For 13 crystals that contain tellurium we ran MACE-MPA-0 calculations in MACE. The table shows the resulting maximum zone-centre phonon frequency without LO shift, longitudinal speed of sound and Debye temperature.

```
crystal,structure,"max. phonon at Γ, no LO shift (cm⁻¹)",longitudinal speed of sound (km/s),elastic Debye temperature (K)
Sc2TeO2,I4/mmm,529.21,5.1,359.8
Ga3CuP2Te2,P-4m2,330.69,4.4,272.9
LiAuTe,Fddd,290.90,2.3,114.5
Ag6SbPTe6,R3m,262.67,2.4,108.7
MgCr4Te8,R-3m,216.04,3.0,174.2
Hg4Te2SeS,Pmm2,215.46,2.8,143.7
Zn6CdTe5Se2,R3m,210.54,3.6,206.0
SnPb2Te4,Ama2,163.84,1.8,80.7
Ge3PbTe2Se2,C2/m,156.88,3.2,205.1
RbKTe3,Cmc2_1,147.16,2.3,114.9
DyTlTeSe,R3m,141.02,2.8,169.8
TlAgTe,P-6m2,137.58,2.3,113.5
PdTe2,Pa-3,135.68,3.3,192.1
```

Among these crystals, Sc2TeO2 has the highest Debye temperature (359.8 K) and SnPb2Te4 the lowest (80.7 K). If you compare pairs of crystals, the one with the higher longitudinal speed of sound mostly also has the higher Debye temperature. Not every pair follows this. For Ag6SbPTe6 the longitudinal speed of sound is 2.4 km/s and the Debye temperature is 108.7 K. For LiAuTe they are 2.3 km/s and 114.5 K. So the higher longitudinal speed of sound here comes with the lower Debye temperature.